Below are the substitution energy and density of states near the Fermi level of 6 point defects in crystals that contain nitrogen. They were calculated with PBEsol. The program was VASP 6.6.1.

| crystal | crystal structure | defect | substitution energy (eV) | DOS within 0.4 eV of the Fermi level (states/eV per atom) |
|---|---|---|---|---|
| Zr3HfCN3 | P3m1 | F-doped, cell of 32 atoms | -2.70 | 0.27 |
| ZrTi2N3 | P-3m1 | Hf-doped, cell of 24 atoms | -0.14 | 0.37 |
| ZrTaN2 | P-6m2 | Ti-doped, cell of 36 atoms | 0.10 | 0.37 |
| Ti4CN3 | R-3m | Cl-doped, cell of 32 atoms | 1.70 | 0.37 |
| ZrNbN2 | P-6m2 | C-doped, cell of 36 atoms | 1.73 | 0.38 |
| ZrHfN2 | Pmma | C-doped, cell of 32 atoms | 2.13 | 0.25 |

No crystal in the table has a density of states near the Fermi level above that of C-doped ZrNbN2, which is 0.38 states/eV per atom. None has a density of states near the Fermi level below that of C-doped ZrHfN2, which is 0.25 states/eV per atom. Knowing the density of states near the Fermi level of a crystal here says little about its substitution energy. All defects here carry no charge. The energies refer to exchanging atoms with the pure elements.